Values of minimum optical phonon frequency and maximum zone-centre phonon frequency without LO shift for 11 crystals that contain oxygen are given below. They were calculated with MACE at the MACE-MPA-0+D3(BJ) level.

<table>
<tr><th>crystal</th><th>structure</th><th>min. optical phonon at Γ (cm⁻¹)</th><th>max. phonon at Γ, no LO shift (cm⁻¹)</th></tr>
<tr><td>Ca3SnO</td><td>Pm-3m</td><td>119.5</td><td>287.7</td></tr>
<tr><td>Bi4Te3O3</td><td>R3m</td><td>-118.2</td><td>316.8</td></tr>
<tr><td>CeSO</td><td>P3m1</td><td>22.9</td><td>380.3</td></tr>
<tr><td>Ca2PtO4</td><td>Pbam</td><td>93.8</td><td>538.2</td></tr>
<tr><td>CaTiO3</td><td>cubic perovskite</td><td>-113.9</td><td>586.7</td></tr>
<tr><td>MgHfO3</td><td>P4mm</td><td>122.5</td><td>649.6</td></tr>
<tr><td>Y2TiGeO6</td><td>R32</td><td>-286.4</td><td>652.9</td></tr>
<tr><td>GaInO3</td><td>Cmc2_1</td><td>69.6</td><td>668.4</td></tr>
<tr><td>SrCaZr2O6</td><td>P4mm</td><td>-31.8</td><td>781.3</td></tr>
<tr><td>LuNbSi2O8</td><td>I-4m2</td><td>125.4</td><td>1019.7</td></tr>
<tr><td>SnSiO4</td><td>C2/c</td><td>-141.1</td><td>1129.2</td></tr>
</table>

The highest maximum zone-centre phonon frequency without LO shift is found for SnSiO4, with 1129.2 cm⁻¹. The lowest is found for Ca3SnO, with 287.7 cm⁻¹. In this table the maximum zone-centre phonon frequency without LO shift and the minimum optical phonon frequency show no clear relation.

Negative values in the table stand for imaginary phonon frequencies. An imaginary frequency means that the structure is not stable in this form.